The table lists minimum optical phonon frequency, lattice parameter a and Fermi velocity for 8 crystals of space group P4/mmm that contain ruthenium. We compute all values with PBE in the unnamed code.

| crystal | min. optical phonon at Γ (cm⁻¹) | a (Å) | mean Fermi velocity (×10⁵ m/s) |
|---|---|---|---|
| Al2NiRu | 158 | 3.0035 | 5.237 |
| Al2RhRu | 138 | 3.0012 | 5.190 |
| TaAlRu2 | 133 | 3.1174 | 4.530 |
| Ti2MnRu | 162 | 3.0309 | 4.169 |
| NbRuN2 | −243 | 3.1066 | 3.987 |
| TaNbRu2 | 105 | 3.0608 | 3.973 |
| Al2CoRu | 173 | 2.9430 | 3.823 |
| Fe2NiRu | 142 | 2.9782 | 1.863 |

The lattice parameter a and the minimum optical phonon frequency tend to move in opposite directions: a larger lattice parameter a usually comes with a lower minimum optical phonon frequency. Ti2MnRu and Al2RhRu do not fit the tendency. With the larger lattice parameter a (3.0309 Å against 3.0012 Å), Ti2MnRu still has the higher minimum optical phonon frequency (162 cm⁻¹ against 138 cm⁻¹). For the minimum optical phonon frequency, Al2CoRu leads the table with 173 cm⁻¹, and NbRuN2 comes last with −243 cm⁻¹. In the phonon table, a minus sign marks an imaginary frequency. Such a frequency shows that the crystal is not stable in the form given here.